### Crystals that contain phosphorus and their calculated mean nearest-neighbour distance and formation energy

Calculations with VASP at the r2SCAN level supply the mean nearest-neighbour distance and formation energy of the 7 crystals that contain phosphorus assembled in the table. The mean atomic mass given in the table is not a calculated result but follows directly from the chemical formula.

```
crystal,structure,mean nearest-neighbour distance (Å),mean atomic mass (u),formation energy (eV/atom)
K2Pb3P,R-3m,3.34,122,-0.20
AlIn4P4N,R3m,2.40,62,-0.22
Al2Ga4SbAs3P2,Cm,2.42,62,-0.45
K4HgP2,R-3m,2.91,60,-0.49
Ga5AsP3N,R3m,2.25,53,-0.36
Cu3PS4,Pmn2_1,2.15,44,-0.39
Al6AsP2N3,P3m1,2.04,28,-0.80
```

Taken together, the entries show the mean atomic mass growing with the mean nearest-neighbour distance in most cases, so that a larger mean nearest-neighbour distance mostly goes with a higher mean atomic mass. One departure from the trend concerns K4HgP2 and AlIn4P4N. Although the mean nearest-neighbour distance of K4HgP2 is larger, at 2.91 Å compared with 2.40 Å, its mean atomic mass is lower, 60 u against 62 u.